For 11 crystals that contain phosphorus the Debye temperature, effective electron mass and Poisson's ratio were computed with LDA, using the unnamed code, and the results are listed below. Some of these crystals exist only on paper, and calculations like these do not show whether all of them can be made.

| crystal | structure | elastic Debye temperature (K) | electron mass (mₑ) | Poisson's ratio |
|---|---|---|---|---|
| BiPS4 | I-4 | 168.7 | 0.56 | 0.39 |
| Li3PSe4 | I-42m | 192.8 | 0.95 | 0.37 |
| Li3PSe3S | Cm | 216.4 | 1.10 | 0.36 |
| Li3PSe2S2 | Fmm2 | 242.0 | 1.29 | 0.36 |
| Ga3InSbP3 | R3m | 336.4 | 0.10 | 0.27 |
| PdAsP | Cc | 366.4 | 0.30 | 0.29 |
| Ga2AsP | R3m | 386.1 | 0.12 | 0.24 |
| Al2AsP | P3m1 | 449.4 | 0.32 | 0.27 |
| Al2AsP | R3m | 449.6 | 0.31 | 0.27 |
| Ga2BP3 | Cc | 560.2 | 0.29 | 0.22 |
| B4PN3 | Cm | 1508.2 | 0.43 | 0.15 |

The Debye temperature and the Poisson's ratio broadly run in opposite directions here. A higher Debye temperature usually means a lower Poisson's ratio, though not in every case. An example that does not fit is Al2AsP (R3m) against Ga2AsP: 449.6 K against 386.1 K in Debye temperature, but 0.27 against 0.24 in Poisson's ratio, so the Poisson's ratio of Al2AsP (R3m) is higher.